Results for crystals of space group P4/nmm: volume per atom and density

The table lists the volume per atom and density of 9 crystals of space group P4/nmm, calculated with PBE in the unnamed plane-wave code. The mean atomic mass is not a calculated result but follows directly from the chemical formula.

```
crystal  volume per atom (Å³)  density (g/cm³)  mean atomic mass (u)
WO3                     14.33              6.7                    58
Ga2AsP                  20.00              5.1                    61
Co2Br                   19.02              5.8                    66
GaAgP                   19.39              6.0                    70
CsBr2                   41.66              3.9                    98
In2Te2O                 26.59              6.3                   100
WS                      15.84             11.3                   108
CsTlAs                  38.03              6.0                   137
HfIr2                   17.39             17.9                   188
```

The volume per atom ranges from 14.33 Å³ for WO3 to 41.66 Å³ for CsBr2. In general, a higher density goes with a smaller volume per atom in this table, although the relation does not hold for every pair. One deviation is found for In2Te2O and Co2Br. The density is 6.3 g/cm³ for In2Te2O and 5.8 g/cm³ for Co2Br, while the volume per atom is 26.59 Å³ and 19.02 Å³, so the volume per atom of In2Te2O is larger despite its higher density. The mean atomic mass is 100 u for In2Te2O and 66 u for Co2Br. This difference is large enough to make In2Te2O the denser crystal despite its larger volume per atom.